## Crystals of space group C2/m that contain nitrogen and their calculated effective electron mass, mean nearest-neighbour distance, effective hole mass and minimum direct gap

The table below lists the effective electron mass, mean nearest-neighbour distance, effective hole mass and minimum direct gap of 11 crystals of space group C2/m that contain nitrogen, all calculated with r2SCAN in VASP. We should keep in mind that such calculations do not show whether every one of these crystals can be made. Some are known only on paper.

```
crystal     electron mass (mₑ)  mean nearest-neighbour distance (Å)  hole mass (mₑ)  minimum direct gap (eV)
ScAl3Ga2N6                0.67                               2.0340           0.626                     3.52
InAlN2                    0.21                               2.1268           0.589                     2.51
Mg2TaN3                   0.41                               2.1287           0.513                     1.89
ScAlIn2N4                 0.21                               2.1784           0.488                     2.35
Sc2AlIn2N5                0.55                               2.1812           0.722                     2.04
Y2Sc2GaN5                 0.34                               2.1894           0.509                     1.64
LaSc4InN6                 0.46                               2.2126           0.583                     1.79
YAlIn2N4                  0.16                               2.2167           0.476                     1.86
YSc6InN8                  0.31                               2.2481           0.404                     0.80
YSc2InN4                  0.43                               2.2846           0.601                     1.63
Y2Sc2InN5                 0.37                               2.2872           0.584                     1.61
```

- The mean nearest-neighbour distance and the minimum direct gap run roughly against each other: a larger mean nearest-neighbour distance usually comes with a smaller minimum direct gap.
- The trend does not hold for YAlIn2N4 and Y2Sc2GaN5. With 2.2167 Å, YAlIn2N4 has the larger mean nearest-neighbour distance (against 2.1894 Å for Y2Sc2GaN5), but its minimum direct gap is larger: 1.86 eV against 1.64 eV.
- Taking the 5 crystals that contain aluminium as one group and the rest as another, the mean minimum direct gap comes to 2.46 eV and 1.56 eV.